Calculations with PBE in GPAW were carried out for 9 films that contain antimony. The table lists the resulting ionisation energy and minimum direct gap.

\begin{tabular}{lrrrr}
\hline
crystal & crystal structure & film & ionisation energy (eV) & minimum direct gap (eV) \\
\hline
BiSbO4(010) & Cmmm & 11.2 Å & 5.98 & 1.194 \\
In3SbAsP(010) & Cm & 4.4 Å & 5.08 & 1.617 \\
GaSb(10-10) & wurtzite & 3.8 Å & 4.95 & 1.490 \\
AlInSbAs(11-20) & R3m & 8.8 Å & 4.93 & 0.939 \\
Ga3SbAs2(11-20) & P3m1 & 10.4 Å & 4.76 & 0.742 \\
AlGa2Sb3(11-20) & P3m1 & 8.8 Å & 4.66 & 1.002 \\
BiSb(11-20) & R3m & 9.0 Å & 4.38 & 0.381 \\
In2BiSb(110) & – & 9 Å, Bi at the surface & 4.02 & 0.653 \\
NaZnSb(100) & – & 9 Å, Zn at the surface & 3.47 & 0.219 \\
\hline
\end{tabular}

As a rule, where the ionisation energy was higher, the minimum direct gap was larger too. BiSbO4(010) and In3SbAsP(010) went against this trend. BiSbO4(010) had the higher ionisation energy of the two (5.98 eV against 5.08 eV), yet its minimum direct gap was smaller: 1.194 eV against 1.617 eV. In3SbAsP(010) came out with the largest minimum direct gap, 1.617 eV. At the other end, NaZnSb(100) gave 0.219 eV.